### A table of lattice parameter a and density for crystals with the rock-salt structure

In this example we consider 9 crystals with the rock-salt structure. For each of them the lattice parameter a and density were calculated at the r2SCAN+D3(BJ) level using VASP 6.6.1, and the results are collected in the following table.

| crystal | a (Å) | density (g/cm³) |
|---|---|---|
| LiF | 3.94 | 2.8 |
| BaCu | 6.55 | 4.7 |
| PtB | 4.50 | 15.0 |
| BiC | 5.09 | 11.1 |
| InPd | 5.41 | 9.3 |
| NdN | 5.09 | 8.0 |
| GaTl | 5.84 | 9.1 |
| YSe | 5.76 | 5.8 |
| ScCu | 5.31 | 4.8 |

Among these crystals, the lattice parameter a is largest for BaCu and smallest for LiF, with values of 6.55 Å and 3.94 Å respectively. In this table, lattice parameter a and density show no clear relation to each other.